# The lattice parameter a, transverse speed of sound and Poisson's ratio of crystals of space group Imm2 that contain arsenic

The following table gathers calculated lattice parameter a, transverse speed of sound and Poisson's ratio for 11 crystals of space group Imm2 that contain arsenic. The calculations were performed in VASP at the r2SCAN level.

| crystal | a (Å) | transverse speed of sound (km/s) | Poisson's ratio |
|---|---|---|---|
| AlB2As3 | 3.56 | 4.304 | 0.1950 |
| Ga3AsP2 | 3.90 | 3.438 | 0.2363 |
| Ga3Sb2As | 4.24 | 2.625 | 0.2384 |
| AlGa2As2P | 3.96 | 3.359 | 0.2414 |
| Ga2InAs2P | 4.06 | 2.895 | 0.2505 |
| Al3Sb2As | 4.25 | 2.972 | 0.2555 |
| Al3AsP2 | 3.92 | 4.192 | 0.2572 |
| Al3SbAsP | 4.08 | 3.435 | 0.2573 |
| Al2InAs3 | 4.11 | 2.973 | 0.2638 |
| In3AsP2 | 4.22 | 2.558 | 0.2817 |
| In3Sb2As | 4.53 | 2.075 | 0.2938 |

No crystal in the table exceeds AlB2As3 in transverse speed of sound (4.304 km/s), and none falls below In3Sb2As (2.075 km/s). In most cases, the crystal with the higher transverse speed of sound of a given pair is the one with the smaller lattice parameter a. The tendency does not hold for Al3Sb2As and In3AsP2. Although the transverse speed of sound of Al3Sb2As is higher (2.972 km/s as against 2.558 km/s), its lattice parameter a of 4.25 Å is larger than the 4.22 Å of In3AsP2. The tendency is also broken by Al2InAs3 and Ga2InAs2P. Of the two, Al2InAs3 has the higher transverse speed of sound, 2.973 km/s as against 2.895 km/s, while its lattice parameter a (4.11 Å) is nonetheless larger than that of Ga2InAs2P (4.06 Å). Whether each of these crystals can be prepared is not something these calculations can establish, and a number of them exist only in theory.